Point defects in crystals that contain arsenic: distance to the site's neighbours and change in volume per atom

So far, 7 point defects in crystals that contain arsenic have been calculated with SevenNet-0 in SevenNet 0.13.0, and their distance to the site's neighbours and change in volume per atom are listed in the table.

```
crystal     crystal structure                                                              defect  mean distance to neighbours (Å)  change in volume (%)
ScAl2As3                P-6m2                                                              25% Pb                            3.247                   8.4
Al3Ga2AsP4                R3m                                          Pb-doped, cell of 30 atoms                            2.679                   3.2
In2Pt8As               P4/mmm                                                            12.5% Ag                            2.899                   0.9
Ga2AsP                    R3m                                          Sn-doped, cell of 32 atoms                            2.570                   0.9
AlAs              zinc blende                                          In-doped, cell of 54 atoms                            2.624                   0.8
Cu3AsS4                 P-43m                                           P-doped, cell of 32 atoms                            2.241                  -0.2
Al4Sb3As                  R3m  Ge-doped, +3% biaxial strain in the (0001) plane, cell of 32 atoms                            2.507                  -0.8
```

In general, the change in volume per atom is larger where the distance to the site's neighbours is larger, with some exceptions. The trend does not hold for In2Pt8As with 12.5% Ag and Pb-doped Al3Ga2AsP4. Although In2Pt8As with 12.5% Ag has the larger distance to the site's neighbours (2.899 Å against 2.679 Å), its change in volume per atom is smaller: 0.9 % against 3.2 %. For distance to the site's neighbours, the range runs from 2.241 Å for P-doped Cu3AsS4 up to 3.247 Å for ScAl2As3 with 25% Pb.